**Calculated densities of states near the Fermi level of crystals that contain indium**

The table lists the densities of states near the Fermi level of 8 crystals that contain indium, calculated with r2SCAN in VASP 6.6.1. Structure relaxation had been done earlier with PBEsol. The mean atomic mass in the table was not a calculated result but followed from the formula.

| crystal | DOS within 0.2 eV of the Fermi level (states/eV per atom) | mean atomic mass (u) |
|---|---|---|
| SrIn3 (P6_3/mmc) | 0.545 | 108.02 |
| La3InN (Pm-3m) | 0.434 | 109.11 |
| ScNbInC (P-6m2) | 0.302 | 66.17 |
| In3Sb2N (P3m1) | 0.222 | 100.33 |
| InCdTeSe (P4/mmm) | 0.218 | 108.45 |
| GaInSbP (P3m1) | 0.128 | 84.32 |
| AgInTe2 (P3m1) | 0.120 | 119.47 |
| Al3In2Sb4N (R3m) | 0.116 | 81.16 |

Across the entries, the mean atomic mass and the density of states near the Fermi level varied without a clear pattern between them. For the 3 entries that contain antimony, the mean density of states near the Fermi level came to 0.155 states/eV per atom. For the others it came to 0.324 states/eV per atom. For La3InN the mean atomic mass was 109.11 u and the density of states near the Fermi level 0.434 states/eV per atom. For InCdTeSe the mean atomic mass was close, at 108.45 u, but the density of states near the Fermi level was 0.218 states/eV per atom. Across the table, the density of states near the Fermi level ranged from 0.116 states/eV per atom for Al3In2Sb4N to 0.545 states/eV per atom for SrIn3.